Table of crystals of three elements with their degree of spin polarisation near the Fermi level and maximum atomic spin moment

For 6 crystals of three elements, the table gives degree of spin polarisation near the Fermi level and maximum atomic spin moment. Everything in it was computed with mBEEF in VASP. Structural relaxation was done separately, with PBEsol, before any of these values were calculated.

| crystal | structure | degree of spin polarisation (%) | max. spin moment of an atom (μB) |
|---|---|---|---|
| FeSnPb | Ima2 | 15 | 2.49 |
| Ti3VS6 | R-3 | 6 | 2.09 |
| Ti3MnS6 | R-3 | 37 | 3.72 |
| CeAl2Ni | Cmcm | 43 | 0.85 |
| NdAl2Ni | Cmcm | 34 | 3.04 |
| InFePb | Ima2 | 30 | 2.65 |

There's no clear trend linking the degree of spin polarisation near the Fermi level to the maximum atomic spin moment among these crystals. The highest degree of spin polarisation near the Fermi level here belongs to CeAl2Ni, at 43 %. The lowest degree of spin polarisation near the Fermi level belongs to Ti3VS6, at 6 %.